All values in this table were calculated with PBEsol, using VASP. It covers the elastic constant C11 and entropy at 298 K of 10 crystals of space group R-3m.

\begin{tabular}{lrr}
\hline
crystal & C11 (GPa) & entropy at 298 K (J/(K·mol of atoms)) \\
\hline
Ba2PI & 51.83 & 46.77 \\
Ca2PCl & 81.05 & 32.38 \\
CsYS2 & 83.76 & 36.23 \\
Li3In2 & 84.42 & 32.01 \\
PbSnS2 & 102.52 & 43.12 \\
Li3Ga2 & 112.89 & 26.97 \\
Li3Al2 & 115.74 & 22.43 \\
AlAg & 148.95 & 34.40 \\
CoCuO2 & 290.90 & 17.07 \\
MgZnO2 & 311.34 & 18.54 \\
\hline
\end{tabular}

The upper end of the entropy at 298 K range was 46.77 J/(K·mol of atoms), for Ba2PI. The lower end was 17.07 J/(K·mol of atoms), for CoCuO2. Crystals with a higher elastic constant C11 generally had a lower entropy at 298 K. PbSnS2 and Ca2PCl went against this trend. PbSnS2 had the higher elastic constant C11 of the two (102.52 GPa against 81.05 GPa), yet its entropy at 298 K was higher: 43.12 J/(K·mol of atoms) against 32.38 J/(K·mol of atoms). Replacing one element by the next one down its group raised the entropy at 298 K each time (Li3Al2 22.43 J/(K·mol of atoms), Li3Ga2 26.97 J/(K·mol of atoms), Li3In2 32.01 J/(K·mol of atoms)).